### Defect formation energy and gap between filled and empty levels of point defects in crystals that contain tellurium

Listed below are 18 point defects in crystals that contain tellurium with their defect formation energy and gap between filled and empty levels, each worked out in VASP 6.6.1 with PBEsol.

| crystal | crystal structure | defect | defect formation energy (eV) | gap between filled and empty levels (eV) |
|---|---|---|---|---|
| Ge3PbTe4 | Cm | Pb-on-Te antisite (site 2 of 3), cell of 24 atoms | 1.595 | 0.00 |
| Cd2TeS | R3m | Cd vacancy (next to 1 S and 3 Te), cell of 27 atoms | 1.967 | 0.00 |
| Sb4Te3Se3 | – | Sb vacancy (site 1 of 4), sheet, cell of 19 atoms | 1.774 | 0.00 |
| Pt2TeSe3 | – | Se vacancy (site 2 of 3), sheet, cell of 23 atoms | 1.722 | 0.00 |
| Ge2BiSb3Te8 | P1 | Cu interstitial, cell of 29 atoms | 0.453 | 0.00 |
| ZrSiTe | P4/nmm | Si-on-Te antisite, cell of 24 atoms | 1.321 | 0.00 |
| PbTe | rock salt | Li interstitial, cell of 33 atoms | -0.292 | 0.00 |
| BiSb3Te6 | – | Sb-on-Te antisite (site 2 of 6), sheet, cell of 20 atoms | 0.882 | 0.00 |
| MnBi2Te4 | – | Te vacancy (next to 3 Bi), sheet, cell of 27 atoms | 1.242 | 0.11 |
| Na2Cu2TeO6 | C2/m | Na-on-Cu antisite, cell of 33 atoms | -1.507 | 0.15 |
| Sb4AsTe4Br | – | Te vacancy (site 1 of 4), sheet, cell of 19 atoms | 1.262 | 0.23 |
| BiSb3Te3Se3 | – | Se vacancy (next to 1 Bi and 5 Sb), sheet, cell of 19 atoms | 1.850 | 0.25 |
| Cd3TeSe2 | P3m1 | Te vacancy (site 2 of 2), cell of 35 atoms | 2.188 | 0.39 |
| Cd4TeSeS2 | R3m | Te vacancy, cell of 31 atoms | 1.828 | 0.46 |
| Mg3Te2Se | I-4m2 | Mg vacancy (next to 2 Se and 2 Te), cell of 29 atoms | 4.091 | 0.81 |
| ScSbTe2Se | – | Sb-on-Sc antisite, sheet, cell of 35 atoms | 2.478 | 0.95 |
| MoTeSe | – | Te vacancy, sheet, cell of 35 atoms | 2.042 | 0.97 |
| Zn4Te3Se | P-4m2 | Se vacancy, cell of 31 atoms | 3.216 | 1.33 |

The defect formation energy and the gap between filled and empty levels mostly go up together in this table: a higher defect formation energy usually comes with a larger gap between filled and empty levels. Not every crystal fits, though. The Cd vacancy in Cd2TeS has a higher defect formation energy than the Te vacancy in Sb4AsTe4Br (1.967 eV against 1.262 eV), yet a smaller gap between filled and empty levels (0.00 eV against 0.23 eV). Taking the 9 crystals that contain selenium on their own, their gap between filled and empty levels averages 0.57 eV. For the remaining crystals the mean is 0.05 eV. Each defect is neutral, and its energy assumes that atoms are exchanged with the pure elements.